## Crystals of space group C2/m: formation energy, maximum atomic spin moment and volume per atom

The table below lists formation energy, maximum atomic spin moment and volume per atom for 6 crystals of space group C2/m, calculated with PBEsol in GPAW 26.7.0. The average atomic mass column is taken from the chemical formula, not computed.

```
crystal     formation energy (eV/atom)  mean atomic mass (u)  max. spin moment of an atom (μB)  volume per atom (Å³)
HfMnSi2Pb2                        0.19                 117.3                              3.48                20.020
Co2Ru                             0.11                  73.0                              1.38                11.419
Ga6FeMo                          -0.06                  71.3                              1.97                14.618
Co7Cu                             0.07                  59.5                              1.67                10.601
Al6WMo                           -0.18                  55.2                              0.36                14.940
Al2FeB6                          -0.08                  19.4                              1.86                 8.112
```

There is a positive tendency between mean atomic mass and formation energy. Where the mean atomic mass is higher, the formation energy is mostly higher too. The tendency breaks for Ga6FeMo and Co7Cu. Although the mean atomic mass of Ga6FeMo (71.3 u) is higher than that of Co7Cu (59.5 u), the formation energy of Ga6FeMo (-0.06 eV/atom) is lower than that of Co7Cu (0.07 eV/atom). Formation energy ranges from -0.18 eV/atom for Al6WMo to 0.19 eV/atom for HfMnSi2Pb2.